Project table of films that contain silver with work function and mean nearest-neighbour distance

For this entry we calculated the work function and mean nearest-neighbour distance of 7 films that contain silver, using optB88-vdW as implemented in SIESTA.

```
crystal         crystal structure                     film  work function (eV)  mean nearest-neighbour distance (Å)
CdAg2(010)                   Immm                    8.3 Å                4.07                                2.945
NiCu3Ag2(010)                   –  11 Å, Ag at the surface                4.39                                2.572
Ag2Pt4Mo3(001)                  –  12 Å, Ag at the surface                4.59                                2.727
Ag3Sn(001)                   Pmmn                    5.3 Å                4.38                                2.918
CuAgO(100)                 P4_322                   13.2 Å                5.53                                1.936
InAg3(100)                 I4/mmm                    4.2 Å                4.18                                2.885
ScAg2(001)                 I4/mmm                    9.0 Å                4.35                                2.927
```

Where the mean nearest-neighbour distance is larger, the work function is usually smaller. For Ag2Pt4Mo3(001) and NiCu3Ag2(010) the rule breaks down. The mean nearest-neighbour distance is 2.727 Å for Ag2Pt4Mo3(001) and 2.572 Å for NiCu3Ag2(010), while the work function is 4.59 eV for Ag2Pt4Mo3(001) and 4.39 eV for NiCu3Ag2(010), so the work function of Ag2Pt4Mo3(001) is larger. Of all the entries, CuAgO(100) has the largest work function, at 5.53 eV, and CdAg2(010) has the smallest, at 4.07 eV.